For each of 6 point defects in crystals that contain calcium, the table gives defect formation energy and gap between filled and empty levels. These are PBEsol results obtained with VASP.

| crystal | crystal structure | defect | defect formation energy (eV) | gap between filled and empty levels (eV) |
|---|---|---|---|---|
| CaCdO2 | P-4m2 | Li interstitial, cell of 33 atoms | -1.323 | 0.0 |
| CaLiSb | P4/nmm | Li vacancy, +1% biaxial strain in the (001) plane, cell of 23 atoms | 1.571 | 0.0 |
| K3Ca2SbO6 | Fddd | K vacancy (site 2 of 2), cell of 23 atoms | 3.127 | 0.0 |
| Ca3Ag3As2P | P-6 | As vacancy (next to 3 Ag and 6 Ca), cell of 26 atoms | 3.369 | 0.0 |
| CaCO3 | R-3c | O vacancy, cell of 39 atoms | 4.972 | 3.2 |
| CaSO4 | Cmcm | S vacancy, cell of 35 atoms | 13.950 | 1.4 |

Crystals with a larger gap between filled and empty levels mostly have a higher defect formation energy as well. The O vacancy in CaCO3 and the S vacancy in CaSO4 depart from this. The gap between filled and empty levels of the O vacancy in CaCO3 is larger (3.2 eV against 1.4 eV), but its defect formation energy is lower (4.972 eV against 13.950 eV). Defect formation energy ranges from -1.323 eV for the Li interstitial in CaCdO2 to 13.950 eV for the S vacancy in CaSO4. Neutral defects only. The reference for exchanged atoms is the pure elements.